Overview of the minimum direct gap, effective hole mass and density of crystals of space group Pm that contain nitrogen

I computed the minimum direct gap, effective hole mass and density of 12 crystals of space group Pm that contain nitrogen at the PBEsol level with VASP, and the table below summarizes the values.

| crystal | minimum direct gap (eV) | hole mass (mₑ) | density (g/cm³) |
|---|---|---|---|
| Zn6WMoN8 | 2.5 | 1.406 | 6.75 |
| YGaIn2N4 | 0.7 | 1.908 | 6.20 |
| ScAl4Ga3N8 | 3.0 | 0.803 | 4.37 |
| ScAl3In4N8 | 1.0 | 0.592 | 5.41 |
| Y3Sc2InN6 | 0.5 | 0.435 | 5.91 |
| Sc4Al3GaN8 | 0.6 | 0.329 | 4.59 |
| YScIn2N4 | 1.2 | 0.645 | 6.87 |
| MgGaInSnN4 | 0.5 | 0.410 | 5.85 |
| InAlN2 | 1.8 | 0.748 | 6.73 |
| Ga3AlN4 | 2.4 | 0.575 | 5.45 |
| ScInN2 | 1.5 | 0.569 | 6.56 |
| YAl6GaN8 | 3.3 | 3.140 | 3.94 |

For these crystals, knowing the density says little about the minimum direct gap. Separating the 6 crystals that contain gallium from the rest gives mean densities of 5.07 g/cm³ and 6.37 g/cm³, respectively.